### Data set of work function and surface energy for films with (0001) faces

The work function and surface energy given here for 6 films with (0001) faces were obtained by calculation, using PBEsol as implemented in PySCF.

```
crystal       crystal structure    film  work function (eV)  surface energy (J/m²)
NbSi2(0001)              P6_222   8.8 Å                 4.2                    2.5
Ti(0001)                    hcp   4.6 Å                 4.4                    2.0
Al(0001)               P6_3/mmc  11.7 Å                 4.4                    1.0
Pr(0001)                    hcp   5.6 Å                 3.2                    0.8
In3Ag2(0001)              P-3m1  11.7 Å                 4.1                    0.6
Te(0001)                 P3_121  18.0 Å                 5.2                    0.4
```

In this table, the surface energy and the work function show no clear relation to each other.